We calculate the elastic constant C13, elastic constant C33, mean nearest-neighbour distance and Young's modulus of 8 crystals that contain boron with SevenNet-0 in SevenNet and collect the values in the table below.

| crystal | structure | C13 (GPa) | C33 (GPa) | mean nearest-neighbour distance (Å) | Young's modulus (GPa) |
|---|---|---|---|---|---|
| B2PN | I-42d | 118 | 239.3 | 1.699 | 211 |
| MgTiB2O6 | R-3 | 64 | 169.6 | 1.523 | 178 |
| InBN2 | P-4m2 | 124 | 303.7 | 1.801 | 156 |
| AlInB2N4 | P3m1 | 102 | 504.3 | 1.688 | 106 |
| GaBP2 | R3m | 69 | 186.4 | 2.058 | 102 |
| BaAlBO3F2 | P-62c | 33 | 85.9 | 1.745 | 88 |
| Al2GaBAs4 | P3m1 | 42 | 149.3 | 2.342 | 77 |
| Na2GaBC2 | P-6m2 | 43 | 77.8 | 2.158 | 71 |

A higher Young's modulus tends to go with a smaller mean nearest-neighbour distance. B2PN breaks the pattern relative to MgTiB2O6. Its Young's modulus is higher (211 GPa against 178 GPa), and still its mean nearest-neighbour distance is larger (1.699 Å against 1.523 Å). MgTiB2O6 shows the smallest mean nearest-neighbour distance, 1.523 Å, and Al2GaBAs4 the largest, 2.342 Å.